## Crystals that contain molybdenum: elastic constant C33, elastic constant C11, maximum zone-centre phonon frequency without LO shift and formation energy

The following table holds calculated elastic constant C33, elastic constant C11, maximum zone-centre phonon frequency without LO shift and formation energy for 10 crystals that contain molybdenum. UPET was used with PET-OMat-S for all of them.

```
crystal	C33 (GPa)	C11 (GPa)	max. phonon at Γ, no LO shift (cm⁻¹)	formation energy (eV/atom)
W3Mo4 (R-3m)	485.66	342	219.24	0.39
AgMo3 (P4/mmm)	199.73	188	241.76	0.43
Ni2Mo (I4/mmm)	367.26	190	243.70	0.00
TiNi9Mo2 (R3m)	335.73	336	267.11	-0.16
Al4Pt2Ru2Mo (P3m1)	190.39	153	315.77	-0.29
ZrHfWMo3 (R3m)	300.00	279	322.83	-0.14
TaMoN (R3m)	388.18	344	587.67	-0.50
Hf2WMoN4 (P4mm)	448.78	481	589.56	-0.96
Ta4MoC5 (R-3m)	496.53	537	637.26	-0.48
Li12ReMoN8 (P-4m2)	149.08	179	847.98	-0.75
```

The highest elastic constant C33 in the table belongs to Ta4MoC5, at 496.53 GPa. The lowest belongs to Li12ReMoN8, at 149.08 GPa. The elastic constant C11 and the elastic constant C33 tend to rise together. There may be exceptions. Compare TiNi9Mo2 with Ni2Mo. TiNi9Mo2 has an elastic constant C11 of 336 GPa, Ni2Mo one of 190 GPa. Still, TiNi9Mo2 has a lower elastic constant C33, with 335.73 GPa against 367.26 GPa.

Whether all of these crystals can be made is not answered by such calculations. Some of them have only been studied on paper.